Below are work function and mean nearest-neighbour distance of 12 single layers. All values were calculated with PBEsol in GPAW.

```
crystal     work function (eV)  mean nearest-neighbour distance (Å)
LaI2                       3.9                                3.323
YI                         4.4                                3.076
Nb2PdTe6                   4.6                                2.700
CrMoGe2Te6                 4.9                                2.593
ZrHfTeSe3                  5.1                                2.690
TiSnTe2Se2                 5.2                                2.637
Nb2PdSe6                   5.2                                2.517
Nb2TeSe2S                  5.4                                2.542
TaMoSe4                    5.5                                2.543
GeSeS                      5.7                                2.464
Nb2Se3S                    5.7                                2.511
Nb2PdS6                    5.7                                2.391
```

On the whole, mean nearest-neighbour distance runs against work function: the larger the work function, the smaller the mean nearest-neighbour distance, with exceptions. TaMoSe4 and Nb2PdSe6 go against this: TaMoSe4 has the larger work function (5.5 eV against 5.2 eV) but the larger mean nearest-neighbour distance (2.543 Å against 2.517 Å). Mean work function: 5.6 eV for the 4 crystals that contain sulfur, 4.8 eV for the others.